Calculated volume per atom and density of crystals that contain selenium

For 15 crystals that contain selenium, the table gives volume per atom and density as calculated with PET-MAD-S 1.6+D3(BJ) in UPET. The column of mean atomic mass follows from the formula alone.

```
crystal       structure  volume per atom (Å³)  density (g/cm³)  mean atomic mass (u)
Mg4Se3S              Pm                24.986            3.042                  45.8
Ca4Se3S           Pm-3m                24.970            3.568                  53.7
Sn3SeS5              Cm                23.434            4.688                  66.2
ZrSn3Se2S6         C2/m                23.746            4.648                  66.5
Sn3Se2S4          P-3m1                23.903            4.958                  71.4
ZnSe             P6_222                20.237            5.922                  72.2
SnSeS                Cm                24.547            5.180                  76.6
GeSn2Se4S2           Cm                23.851            5.338                  76.7
Ga4Te3Se          P-3m1                28.743            5.349                  92.6
Ga2CuAgTe3Se         Cm                27.039            5.931                  96.6
GaInTeSe          P-6m2                29.732            5.461                  97.8
W2Se3S            P-6m2                20.012            8.805                 106.1
Cd2TeSe          Pmn2_1                31.337            5.715                 107.8
Bi2Sb2Te5Se         R3m                32.794            6.980                 137.8
Bi2TeSe2           C2/m                30.699            7.611                 140.7
```

- Looking at the density alone, the range runs from 3.042 g/cm³ for Mg4Se3S to 8.805 g/cm³ for W2Se3S.
- The density and the mean atomic mass tend to rise together: a crystal whose density is higher usually has a higher mean atomic mass.
- Against the trend, the mean atomic mass of ZnSe (72.2 u) is lower than that of Ga4Te3Se (92.6 u), even though the density of ZnSe is higher, 5.922 g/cm³ against 5.349 g/cm³.
- In Ga4Te3Se the atoms are heavier than in ZnSe, yet Ga4Te3Se is less dense. The larger volume per atom accounts for this: 28.743 Å³ for Ga4Te3Se against 20.237 Å³ for ZnSe, and density is mean atomic mass over volume per atom.